### Crystals that contain iridium: heat capacity at 300 K, density of states near the Fermi level, Poisson's ratio and elastic constant C44

For 18 crystals that contain iridium, we calculated the heat capacity at 300 K, density of states near the Fermi level, Poisson's ratio and elastic constant C44 with PBEsol, using VASP. The results are collected in the table that follows.

```
crystal      structure  isobaric heat capacity at 300 K (J/(K·mol of atoms))  DOS within 0.2 eV of the Fermi level (states/eV per atom)  Poisson's ratio  C44 (GPa)
VIr3        Cu3Au type                                                 24.34                                                        0.6            0.227      288.2
NbIr3       Cu3Au type                                                 24.27                                                        0.4            0.238      270.1
TaRh2Ir         P4/mmm                                                 24.28                                                        0.5            0.252      228.4
TiIr3       Cu3Au type                                                 24.33                                                        0.7            0.260      254.5
Al3NiIrRu         P4mm                                                 22.56                                                        0.3            0.262      126.3
ZrIr3       Cu3Au type                                                 24.57                                                        0.7            0.266      220.6
HfIr3       Cu3Au type                                                 24.77                                                        0.7            0.268      229.6
BaIr2P2         I4/mmm                                                 23.38                                                        0.5            0.283       31.1
AgIr3           P4/mmm                                                 24.80                                                        0.8            0.287      131.4
AlCuIr2         P4/mmm                                                 23.79                                                        0.9            0.317      157.6
Li2GaIr          F-43m                                                 21.94                                                        0.3            0.318       74.3
Al3PtRhIr         P4mm                                                 23.24                                                        0.2            0.322      106.8
NiIr3            P-6m2                                                 25.08                                                        1.4            0.326       92.1
ZrZnIr2        Heusler                                                 24.16                                                        0.1            0.335      117.3
SrIr2      cubic Laves                                                 25.80                                                        1.0            0.343       65.9
LiGa2Ir        Heusler                                                 23.52                                                        0.4            0.359       88.9
TiAlCuIr         F-43m                                                 23.90                                                        0.8            0.363      108.8
TaCu2Ir         P4/mmm                                                 25.11                                                        0.9            0.382       80.7
```

As a rule of thumb, the density of states near the Fermi level follows the heat capacity at 300 K here. A crystal whose heat capacity at 300 K is higher mostly has a density of states near the Fermi level that is higher. Compare VIr3 and AlCuIr2: the heat capacity at 300 K is higher for VIr3 (24.34 J/(K·mol of atoms), against 23.79 J/(K·mol of atoms)), while the density of states near the Fermi level is lower (0.6 states/eV per atom, against 0.9 states/eV per atom). Along TiIr3 24.33 J/(K·mol of atoms), ZrIr3 24.57 J/(K·mol of atoms), HfIr3 24.77 J/(K·mol of atoms), which differ only in one element taken from successive rows of the same group, the heat capacity at 300 K increases throughout.

These results say nothing about whether each crystal can be made in practice, and some of the crystals exist only as calculated structures.